On the electron affinity, ionisation energy and band gap of films that contain chlorine

For 8 films that contain chlorine we list here the electron affinity, ionisation energy and band gap, which were obtained from calculations with SCAN, carried out in VASP. The crystal structures used here had been relaxed beforehand with PBE.

```
crystal          crystal structure    film  electron affinity (eV)  ionisation energy (eV)  band gap (eV)
BaBrCl(100)                 P4/nmm   4.9 Å                   1.916                    7.74           5.83
KCl(110)                 rock salt  13.5 Å                   1.059                    6.12           5.06
CsNaCl2(11-20)                R-3m  11.1 Å                   1.051                    5.91           4.86
CsCl(110)                rock salt  22.5 Å                   0.907                    5.76           4.85
RbNaICl(110)                  P4mm  12.9 Å                   1.536                    6.01           4.47
Rb2TiCl6(111)                Fm-3m  11.8 Å                   4.546                    7.09           2.55
Cs6IClO2(11-20)              P-6m2   8.1 Å                   0.713                    2.48           1.77
Cd2P3Cl(001)                  C2/c  11.3 Å                   5.108                    5.34           0.23
```

Of the crystals listed, BaBrCl(100) has the highest ionisation energy, 7.74 eV, and Cs6IClO2(11-20) the lowest, at 2.48 eV. The band gap broadly follows the ionisation energy, so that crystals whose ionisation energy is higher tend to have a band gap that is larger too. Compare Rb2TiCl6(111) and CsNaCl2(11-20). Although the ionisation energy of Rb2TiCl6(111) is higher (7.09 eV against 5.91 eV), its band gap (2.55 eV) is smaller than the 4.86 eV of CsNaCl2(11-20). The 3 crystals that contain caesium have a mean ionisation energy of 4.72 eV, whereas the others average 6.46 eV.